Distance to the site's neighbours and change in volume per atom of nickel-doped crystals from calculation

Here you find 8 nickel-doped crystals with their distance to the site's neighbours and change in volume per atom, each calculated with r2SCAN in the unnamed code.

| crystal | crystal structure | defect | mean distance to neighbours (Å) | change in volume (%) |
|---|---|---|---|---|
| AlP | zinc blende | Ni-doped, cell of 54 atoms | 2.290 | -0.523 |
| AlAs | zinc blende | Ni-doped, cell of 32 atoms | 2.374 | -0.746 |
| AlSb | zinc blende | Ni-doped, cell of 54 atoms | 2.521 | -0.756 |
| CoPtSiGe | Pmc2_1 | Ni-doped, cell of 32 atoms | 2.562 | 0.181 |
| Fe3Ge | Cu3Au type | Ni-doped, cell of 32 atoms | 2.578 | -0.314 |
| Pt5Rh3 | I4/mmm | Ni-doped, cell of 32 atoms | 2.705 | -0.459 |
| TaNb3Al12 | P2/m | Ni-doped, cell of 32 atoms | 2.784 | -0.510 |
| Ta | bcc | Ni-doped, cell of 32 atoms | 2.804 | -1.232 |

If you sort by change in volume per atom, the distances to the site's neighbours come out with no clear pattern. Ni-doped Ta has the largest distance to the site's neighbours in the table, 2.804 Å, and Ni-doped AlP has the smallest, 2.290 Å.